Density and volume per atom of crystals of space group R32

None of the values below were measured. The density and volume per atom of these 7 crystals of space group R32 were calculated with PBEsol in VASP. No calculation was needed for the mean atomic mass, which the formula determines.

```
crystal   density (g/cm³)  volume per atom (Å³)  mean atomic mass (u)
Pb5P                 10.8                  27.4                 177.8
AlInSe3               5.5                  22.9                  75.7
SrZr3O6               5.8                  13.0                  45.7
SrHf3O6               9.4                  12.7                  71.9
CuSnO3                6.8                  11.3                  46.1
SrTi3O6               4.9                  11.2                  32.7
YScAl2O6              4.8                   9.7                  28.4
```

Pb5P tops the list for volume per atom with 27.4 Å³, while YScAl2O6 comes last with 9.7 Å³. As a rule, volume per atom and mean atomic mass rise together in this table. The tendency has exceptions, among them SrZr3O6 and SrHf3O6. Although the volume per atom of SrZr3O6 is larger, at 13.0 Å³ against 12.7 Å³, its mean atomic mass is lower: 45.7 u against 71.9 u.